This entry recorded the distance to the site's neighbours and change in volume per atom of 12 point defects in crystals that contain arsenic. All values were calculated at the r2SCAN level with the unnamed plane-wave code.

```json
[
  {"crystal": "SrCd2AsP", "crystal structure": "P4mm", "defect": "8.33% Ag", "mean distance to neighbours (Å)": 2.879, "change in volume (%)": -0.75},
  {"crystal": "ZrPdAs", "crystal structure": "P-62m", "defect": "Al-doped, cell of 27 atoms", "mean distance to neighbours (Å)": 2.725, "change in volume (%)": 0.11},
  {"crystal": "GaIn3As2N2", "crystal structure": "P-4m2", "defect": "25% Sn", "mean distance to neighbours (Å)": 2.702, "change in volume (%)": 3.30},
  {"crystal": "Al3Sb2As", "crystal structure": "P3m1", "defect": "25% Te", "mean distance to neighbours (Å)": 2.698, "change in volume (%)": 2.66},
  {"crystal": "Ga2In5As5P2", "crystal structure": "R3m", "defect": "Pb-doped, cell of 56 atoms", "mean distance to neighbours (Å)": 2.697, "change in volume (%)": 0.95},
  {"crystal": "CdSnAs2", "crystal structure": "I-42d", "defect": "25% In", "mean distance to neighbours (Å)": 2.678, "change in volume (%)": 1.94},
  {"crystal": "Al2GaAs2P", "crystal structure": "Cm", "defect": "11.1% Te", "mean distance to neighbours (Å)": 2.665, "change in volume (%)": 1.24},
  {"crystal": "GaIn3As2P2", "crystal structure": "R3m", "defect": "Se-doped, cell of 32 atoms", "mean distance to neighbours (Å)": 2.662, "change in volume (%)": 1.27},
  {"crystal": "In4AsP3", "crystal structure": "P-43m", "defect": "Si-doped, cell of 32 atoms", "mean distance to neighbours (Å)": 2.564, "change in volume (%)": 0.43},
  {"crystal": "AlGaSbAs", "crystal structure": "Pmm2", "defect": "Si-doped, cell of 32 atoms", "mean distance to neighbours (Å)": 2.440, "change in volume (%)": -0.17},
  {"crystal": "Al3B2AsP4", "crystal structure": "R3m", "defect": "Ge-doped, cell of 40 atoms", "mean distance to neighbours (Å)": 2.281, "change in volume (%)": 0.17},
  {"crystal": "AlGa3AsN3", "crystal structure": "P3m1", "defect": "16.7% C", "mean distance to neighbours (Å)": 2.001, "change in volume (%)": 0.39}
]
```

SrCd2AsP with 8.33% Ag showed the largest distance to the site's neighbours in the table (2.879 Å), while the smallest distance to the site's neighbours, 2.001 Å, was found for AlGa3AsN3 with 16.7% C. Between the change in volume per atom and the distance to the site's neighbours, the table revealed no consistent tendency. Taken separately, the 5 crystals that contain aluminium averaged 2.417 Å in distance to the site's neighbours, while the others averaged 2.701 Å.